Maximum shift of a host atom and maximum gap near the Fermi level for a set of point defects in crystals that contain indium

Calculations with PBEsol in VASP gave the maximum shift of a host atom and maximum gap near the Fermi level of 11 point defects in crystals that contain indium, which are listed here.

| crystal | crystal structure | defect | max. shift of a host atom (Å) | max. gap near the Fermi level (eV) |
|---|---|---|---|---|
| GaIn3P4 | R3m | Li interstitial, cell of 33 atoms | 0.075 | 0.5 |
| AlGa2In2P5 | R3m | Li interstitial, cell of 31 atoms | 0.091 | 0.8 |
| InAlSb2 | P-4m2 | Sb vacancy, cell of 31 atoms | 0.731 | 0.4 |
| YSc3InN5 | Cm | Li interstitial, cell of 31 atoms | 0.312 | 0.7 |
| Ga2InN3 | I-4m2 | In vacancy, cell of 29 atoms | 0.109 | 0.4 |
| Ga3InO6 | Cm | O vacancy (site 6 of 6), cell of 29 atoms | 0.346 | 1.9 |
| AlGaIn2O6 | Cm | O vacancy (next to 1 Al and 2 Ga), cell of 29 atoms | 0.248 | 1.8 |
| Sc4InN5 | I4/m | N vacancy (next to 1 In and 5 Sc), cell of 29 atoms | 0.264 | 0.4 |
| Mn2In2O7 | Fd-3m | Mn vacancy, cell of 43 atoms | 0.532 | 0.2 |
| AlGaInP3 | P3m1 | Ga-on-P antisite (next to 1 Al and 3 Ga), cell of 24 atoms | 0.130 | 0.3 |
| ScAl3In2N6 | P31m | Al vacancy, cell of 35 atoms | 0.409 | 1.3 |

The Sb vacancy in InAlSb2 shows the largest maximum shift of a host atom, 0.731 Å, while the Li interstitial in GaIn3P4 shows the smallest maximum shift of a host atom, 0.075 Å. Within this set, the maximum gap near the Fermi level does not follow the maximum shift of a host atom in any clear way. The 6 crystals that contain gallium have a mean maximum shift of a host atom of 0.166 Å, the others one of 0.450 Å.